Calculated values of minimum direct gaps follow for 16 crystals of 5 elements. Method: HSE06@PBE. Program: GPAW. The input structures had already been relaxed using PBE+D3(BJ). Unlike the other columns, mean atomic mass is not a calculated value. It is set by the formula.

| crystal | structure | minimum direct gap (eV) | mean atomic mass (u) |
|---|---|---|---|
| Bi2SbAsTe5Se | Pm | 0.305 | 133 |
| InBi2SbTe3Se3 | Cm | 0.551 | 127 |
| AlGa3B4P4N4 | P-6m2 | 0.825 | 29 |
| AlGaIn2Te2Se2 | Pm | 0.841 | 92 |
| InBi2SbTe4S2 | Pm | 0.847 | 123 |
| Bi2Sb2Te2Se3S | Pm | 0.935 | 119 |
| Bi2Sb2Te2SeS3 | Pm | 1.222 | 109 |
| Ga6In6TeSe9S2 | P31m | 1.245 | 84 |
| AlGaIn2Se3S | P3m1 | 1.322 | 74 |
| WMo3Te2Se3S3 | Pm | 1.331 | 88 |
| Sb4TeSeS2I4 | Pm | 1.648 | 105 |
| Al2GaInTeSe3 | Cm | 1.803 | 75 |
| AlGaIn4Se3S3 | Cm | 2.088 | 74 |
| HgH4C4N2Cl2 | C2/m | 3.906 | 27 |
| KYTaInO6 | P4mm | 4.526 | 52 |
| NaH4C3N3O4 | P-1 | 6.234 | 11 |

NaH4C3N3O4 has the largest minimum direct gap in the table, at 6.234 eV. Bi2SbAsTe5Se has the smallest, at 0.305 eV. The trend is negative. Crystals whose mean atomic mass is higher usually show a smaller minimum direct gap. Sb4TeSeS2I4 and AlGa3B4P4N4 do not fit. With 105 u against 29 u, Sb4TeSeS2I4 has the higher mean atomic mass. Its minimum direct gap, 1.648 eV, is nonetheless larger than that of AlGa3B4P4N4, 0.825 eV. The 3 crystals that contain nitrogen have a mean minimum direct gap of 3.655 eV. The others average 1.436 eV.